16 crystals that contain niobium, each with its Poisson's ratio, shear modulus, longitudinal speed of sound and Debye temperature. The numbers come from my PET-OMat-S calculations in UPET.

```
crystal,structure,Poisson's ratio,shear modulus (GPa),longitudinal speed of sound (km/s),elastic Debye temperature (K)
Nb3VB4,Pm,0.204,191.95,8.578,772.57
NbSiBi,P4/nmm,0.222,75.17,4.793,348.06
NbCr2Al2MoC2,P3m1,0.238,105.78,7.131,591.16
Hf2TiNb2C2N3,Imm2,0.262,144.87,6.822,571.46
Hf5NbN6,P2/m,0.281,131.11,5.805,469.64
TiNbMoC2,R3m,0.284,113.79,7.309,577.82
TiNb4N5,C2/m,0.309,119.61,7.573,600.30
ZrHfNbNiSi4,Pm,0.313,62.90,5.733,397.36
Nb2Co3Ru,P6_3/mmc,0.325,86.49,5.901,422.02
NbCoAg,Imma,0.329,60.26,5.044,341.05
NbGe2B,P3m1,0.332,32.12,4.646,299.81
Nb2CoNi2Si4,P3m1,0.352,51.02,6.121,400.12
TiNbCu2,Pmmm,0.365,40.07,4.997,315.18
ZrNbNi2,Pm,0.366,46.48,5.256,323.52
TiTaNbMo3,Cmm2,0.388,47.88,5.074,286.34
Nb2CoNi,Pmmm,0.403,39.24,5.230,293.13
```

A higher longitudinal speed of sound tends to go with a higher Debye temperature, though not in every case. One exception: Nb2CoNi has a higher longitudinal speed of sound than NbSiBi, 5.230 km/s against 4.793 km/s, but its Debye temperature is lower, 293.13 K against 348.06 K.